A table of density and lattice parameter a for crystals of space group I4/mmm that contain antimony

Using LDA in SIESTA 5.4.2, we obtained the density and lattice parameter a of 6 crystals of space group I4/mmm that contain antimony. The table shows them. The mean atomic mass is not a calculated result. It follows from the formula.

```
crystal         density (g/cm³)  mean atomic mass (u)   a (Å)
Ni8Cu2Ag2Sn3Sb             10.1                    81  5.8813
Ni8Cu2Ag2SnSb3             10.1                    81  5.9589
K5Ba2Sb3                    3.4                    84  5.7203
MgSb2                       6.1                    89  3.7621
BaMnSb2                     6.5                   109  4.3602
Ba4Sb2O                     5.6                   116  5.1629
```

In most cases, a higher mean atomic mass goes with a smaller lattice parameter a. Ba4Sb2O and MgSb2 go against this trend. The mean atomic mass of Ba4Sb2O is higher (116 u against 89 u). Yet its lattice parameter a is larger: 5.1629 Å against 3.7621 Å. The largest lattice parameter a in the table belongs to Ni8Cu2Ag2SnSb3 (5.9589 Å). The smallest lattice parameter a belongs to MgSb2 (3.7621 Å).